The following table gathers calculated work function and density of states near the Fermi level for 19 films with (100) faces. The calculations were performed in GPAW at the PBEsol level.

| crystal | crystal structure | film | work function (eV) | DOS within 0.2 eV of the Fermi level (states/eV per atom) |
|---|---|---|---|---|
| K2Au3(100) | Immm | 7.3 Å | 3.2 | 0.4 |
| CrO2(100) | P4_2/mnm | 8.8 Å | 6.0 | 0.4 |
| AlCuAg2(100) | I-4m2 | 7.7 Å | 4.4 | 0.4 |
| TiPt4Si2Ge(100) | – | 10 Å, Ti at the surface | 4.5 | 0.5 |
| TaGe4Sn3(100) | – | 11 Å, Ta at the surface | 4.2 | 0.5 |
| HfSi(100) | Pnma | 17.1 Å | 2.8 | 0.5 |
| Al2Sn(100) | – | 9 Å, Al at the surface | 4.1 | 0.5 |
| In(100) | I4/mmm | 11.5 Å | 4.0 | 0.5 |
| NiRhAs(100) | P4/nmm | 8.9 Å | 5.0 | 0.5 |
| InAgSe2(100) | P4/nmm | 5.9 Å | 4.8 | 0.6 |
| CuW(100) | P4/nmm | 6.4 Å | 4.0 | 0.6 |
| Al2CoNi(100) | P2_1 | 13.7 Å | 4.6 | 0.7 |
| MgCuSe2(100) | Pmn2_1 | 6.0 Å | 5.4 | 0.7 |
| TiGa3(100) | I4/mmm | 5.6 Å | 4.4 | 0.8 |
| TiAl3(100) | I4/mmm | 5.7 Å | 4.4 | 0.9 |
| Ti2Mo2CN(100) | Imm2 | 6.3 Å | 3.8 | 0.9 |
| TaNb(100) | P2_1/m | 8.4 Å | 4.0 | 1.3 |
| Pd2Pt3(100) | C2/m | 12.0 Å | 5.2 | 1.8 |
| Ni2Pd(100) | Immm | 5.2 Å | 4.7 | 2.0 |

One looks in vain here for a systematic link between the work function and the density of states near the Fermi level. No crystal in the table exceeds CrO2(100) in work function (6.0 eV), and none falls below HfSi(100) (2.8 eV).